## Results for crystals of two elements: minimum direct gaps

For 9 crystals of two elements, the minimum direct gaps were calculated with PBEsol+D3(BJ) in SIESTA. The values are collected in the following table. The crystal structures used in these calculations had previously been relaxed with PBE. The mean atomic mass follows from the chemical formula, so it does not depend on the calculations.

| crystal | structure | minimum direct gap (eV) | mean atomic mass (u) |
|---|---|---|---|
| SiC | R3m | 2.840 | 20 |
| Al2O3 | R-3 | 5.460 | 20 |
| Al2O3 | Pna2_1 | 4.674 | 20 |
| AlN | wurtzite | 4.129 | 20 |
| ZnS | P6_3mc | 2.170 | 49 |
| ZnS | R3m | 2.171 | 49 |
| AlAs | zinc blende | 1.821 | 51 |
| CdTe | zinc blende | 0.598 | 120 |
| HgTe | P3_121 | 0.645 | 164 |

The mean atomic mass and the minimum direct gap tend to move in opposite directions: where the mean atomic mass is higher, the minimum direct gap is mostly smaller. HgTe and CdTe run against this tendency. HgTe has the higher mean atomic mass of the two (164 u and 120 u), while its minimum direct gap is larger (0.645 eV and 0.598 eV). Averaged over the 4 crystals that contain aluminium, the minimum direct gap is 4.021 eV. For the remaining crystals the mean is 1.685 eV. Of all entries, Al2O3 (R-3) shows the largest minimum direct gap and CdTe the smallest, with values of 5.460 eV and 0.598 eV.